**Elastic constant C12, c-axis product of resistivity and mean free path and basal-plane Drude plasma energy of crystals of space group I4_1/amd**

The table below gives elastic constant C12, c-axis product of resistivity and mean free path and basal-plane Drude plasma energy for 6 crystals of space group I4_1/amd, all calculated with PBEsol using VASP 6.6.1.

```
crystal  C12 (GPa)  c-axis product of resistivity and mean free path (×10⁻¹⁶ Ω m²)  basal-plane Drude plasma energy (eV)
Si             113                                                             6.1                                 10.59
AlAg            94                                                             9.4                                  8.30
LiAg            43                                                             8.3                                  6.25
LaSi2           51                                                            11.8                                  5.30
CaSi2           51                                                            30.3                                  4.41
SrSi2           42                                                            35.1                                  3.91
```

As a rule, the higher the elastic constant C12, the higher the basal-plane Drude plasma energy, although the trend is not strict. CaSi2 does not fit the trend. Compared with LiAg, its elastic constant C12 is higher (51 GPa against 43 GPa), while its basal-plane Drude plasma energy is lower (4.41 eV against 6.25 eV). Elastic constant C12 ranges from 42 GPa for SrSi2 up to 113 GPa for Si.